Results for crystals of two elements: degree of spin polarisation near the Fermi level and net spin moment per atom

For 10 crystals of two elements, the degree of spin polarisation near the Fermi level and net spin moment per atom were calculated with LDA, using GPAW. The results are given in the table below. The structures entering these calculations were taken from an earlier relaxation with PBE.

```
crystal   structure  degree of spin polarisation (%)  net moment per atom (μB)
FeNi3          C2/m                               72                      1.12
CoRh           C2/m                                0                      0.88
Ru2Ge3       I4/mmm                                7                      0.15
MnCo7        P4/mmm                               65                      1.86
Co5Cu         P-6m2                               58                      1.28
CuRh2        I4/mcm                                5                      0.44
Co9Cu          Amm2                               59                      1.40
Mn3Sn      P6_3/mmc                               32                      1.22
CoRu           Cmmm                               25                      1.05
MnPt3    Cu3Au type                               29                      1.03
```

The degree of spin polarisation near the Fermi level broadly follows the net spin moment per atom: where the net spin moment per atom is larger, the degree of spin polarisation near the Fermi level is mostly higher too. The tendency does not hold for every pair. For CoRh, the net spin moment per atom is larger than for Ru2Ge3 (0.88 μB and 0.15 μB), but the degree of spin polarisation near the Fermi level is lower (0 % and 7 %). Of all crystals listed, FeNi3 has the highest degree of spin polarisation near the Fermi level (72 %), while CoRh has the lowest (0 %).